## Formation energy, maximum zone-centre phonon frequency without LO shift, band gap and effective electron mass of crystals that contain potassium

The table lists formation energy, maximum zone-centre phonon frequency without LO shift, band gap and effective electron mass for 9 crystals that contain potassium. All values were calculated with PBEsol in VASP.

| crystal | structure | formation energy (eV/atom) | max. phonon at Γ, no LO shift (cm⁻¹) | band gap (eV) | electron mass (mₑ) |
|---|---|---|---|---|---|
| KS | P-62m | −0.955 | 477 | 1.422 | 0.5 |
| KSrIn3P4 | P-43m | −0.071 | 378 | 0.335 | 0.1 |
| KCdF3 | cubic perovskite | −2.404 | 437 | 2.932 | 0.4 |
| K2Na2Cl2O | I4/mmm | −1.507 | 419 | 1.170 | 0.4 |
| KSrGeO3F | P-6m2 | −2.225 | 833 | 2.727 | 0.5 |
| KNa2TlF6 | Fm-3m | −2.202 | 501 | 3.421 | 0.7 |
| KCd2BO3F2 | R32 | −1.929 | 1245 | 2.200 | 0.6 |
| CsKZnSe2 | P-4m2 | −0.546 | 162 | 0.710 | 0.3 |
| KAsO2 | R-3m | −1.137 | 441 | 0.466 | 0.4 |

The band gap mostly runs against the formation energy. A higher formation energy tends to mean a smaller band gap. KS goes against this: its formation energy is higher than that of K2Na2Cl2O (−0.955 eV/atom against −1.507 eV/atom), yet its band gap is larger (1.422 eV against 1.170 eV). The mean formation energy is −2.190 eV/atom over the 4 crystals that contain fluorine. Over the others it is −0.843 eV/atom. For formation energy, the top value is −0.071 eV/atom, for KSrIn3P4. The bottom value is −2.404 eV/atom, for KCdF3.